Below, the table shows the electron affinity, band gap and ionisation energy of 6 sheets that contain iodine, as we calculate them with PBE in VASP. We first relax all structures with PBEsol and then carry out the calculations on them.

| crystal | electron affinity (eV) | band gap (eV) | ionisation energy (eV) |
|---|---|---|---|
| NbSeSI2 | 3.8 | 1.37 | 5.131 |
| Na2ReI4Br2 | 5.1 | 0.96 | 6.032 |
| Na2ReI6 | 5.1 | 0.95 | 6.036 |
| Na2ReI3Br3 | 5.1 | 1.00 | 6.058 |
| Na2ReIBr5 | 5.1 | 1.09 | 6.157 |
| PbI2 | 3.8 | 2.53 | 6.288 |

Crystals with a larger electron affinity tend to have a smaller band gap. The mean band gap is 1.02 eV for the 3 crystals that contain bromine, compared with 1.62 eV for the rest of the table. Of all the crystals here, PbI2 shows the largest band gap, at 2.53 eV, while Na2ReI6 shows the smallest band gap, at 0.95 eV.